Density, bulk modulus and Debye temperature across crystals that contain indium

Below are 17 crystals that contain indium with their density, bulk modulus and Debye temperature, calculated with PET-OMat-S+D3(BJ) using UPET.

```
crystal,density (g/cm³),bulk modulus (GPa),elastic Debye temperature (K)
In2BN3 (Cmc2_1),6.8,179.57,541
Y2ScInN4 (Cmme),6.2,166.28,589
In4B3P7 (Cm),4.6,90.79,416
AlGa2InS6 (R3),4.2,87.62,335
Al2InAs2N (I-4m2),4.8,86.41,333
AlGa3InAsP4 (Cm),4.2,76.42,378
Ga2InP3 (P6_3mc),4.4,74.99,358
In2BAs2P (I-4m2),5.3,72.61,296
Al3In3As2P4 (Cm),4.1,71.08,340
Ga4InAs4P (I-4),5.2,64.80,310
Al2In4As3P3 (Cm),4.6,64.50,296
GaIn2As2P (I-4m2),5.2,61.29,265
Ga2In3Sb2As3 (R3m),5.5,50.54,227
Ga2InSb3 (P3m1),5.6,45.72,216
In3BiS6 (P2_1/m),5.4,40.25,229
NaIn2AgSe4 (I-4),4.9,38.94,145
InAgBr4 (P2_1/c),5.2,27.03,140
```

As a rule, a higher bulk modulus comes with a higher Debye temperature here, with some exceptions. AlGa2InS6 and AlGa3InAsP4 are an exception. AlGa2InS6 has a higher bulk modulus than AlGa3InAsP4 (87.62 GPa and 76.42 GPa), but a lower Debye temperature (335 K and 378 K). In the table, 3 crystals contain nitrogen. Their mean bulk modulus is 144.09 GPa, compared with 61.90 GPa for the rest.